# Calculation of elastic constant C11, elastic constant C12, elastic constant C13 and formation energy for crystals that contain selenium

For 7 crystals that contain selenium, the elastic constant C11, elastic constant C12, elastic constant C13 and formation energy were calculated with N12 using VASP 6.6.1, and the values are given below.

| crystal | structure | C11 (GPa) | C12 (GPa) | C13 (GPa) | formation energy (eV/atom) |
|---|---|---|---|---|---|
| AlCd2AuSe4 | I-42m | 71.43 | 48 | 48 | -0.4484 |
| AlCd2AgSe4 | I-42m | 68.20 | 44 | 45 | -0.5187 |
| Sb2SeO2 | I4/mmm | 171.57 | 89 | 44 | -0.8931 |
| Mg2InAgSe4 | I-42m | 60.83 | 43 | 41 | -0.6875 |
| LiAlCd2Se4 | I-42m | 59.11 | 33 | 37 | -0.7375 |
| Ca2InAgSe4 | I-42m | 42.52 | 38 | 35 | -0.9476 |
| LiGaSe2 | I-42d | 56.14 | 25 | 34 | -0.8466 |

For AlCd2AuSe4 an elastic constant C13 of 48 GPa was obtained, the highest in the set, and for LiGaSe2 one of 34 GPa, the lowest. Where the elastic constant C12 is higher, the elastic constant C13 is mostly higher too. An exception is found in Sb2SeO2 and AlCd2AuSe4: the elastic constant C12 of Sb2SeO2 is higher (89 GPa against 48 GPa), yet its elastic constant C13 is lower (44 GPa against 48 GPa). Among the crystals, 3 contain cadmium. Their mean elastic constant C13 is 43 GPa, against 38 GPa for the remainder.

Some of these crystals exist only on paper, and calculations of this kind do not show whether all of them can be made.